The 11 films that contain oxygen below are listed with their surface energy and mean nearest-neighbour distance, computed by rigid-ion Morse in LAMMPS.

```
crystal         crystal structure    film  surface energy (J/m²)  mean nearest-neighbour distance (Å)
ZnSnO3(100)                  C2/m   6.3 Å                   1.00                                 1.96
Mg2ZnO3(100)                 C2/m  19.2 Å                   1.06                                 2.10
ZrGe2O6(10-11)              P-31m  12.4 Å                   1.96                                 1.86
Mg4NiO5(100)                 C2/m  17.1 Å                   2.86                                 2.04
MgNiO2(10-10)                R-3m   3.5 Å                   1.90                                 2.00
SnO2(100)                  rutile   7.2 Å                   2.19                                 1.99
GeO2(101)                  rutile   7.3 Å                   2.14                                 1.82
SrZnO2(001)                  Pnma   5.6 Å                   1.08                                 2.03
LiAlO2(11-20)                R-3m  11.2 Å                   2.64                                 1.88
Al2SiGeO7(010)                 Cm   3.9 Å                   2.70                                 1.72
GeSnO4(001)                I4_1/a   8.0 Å                   0.99                                 1.79
```

Within this set, the surface energy gives no useful indication of the mean nearest-neighbour distance. Crystals that contain zinc (3 in the table) average 1.05 J/m² in surface energy, against 2.17 J/m² for the others.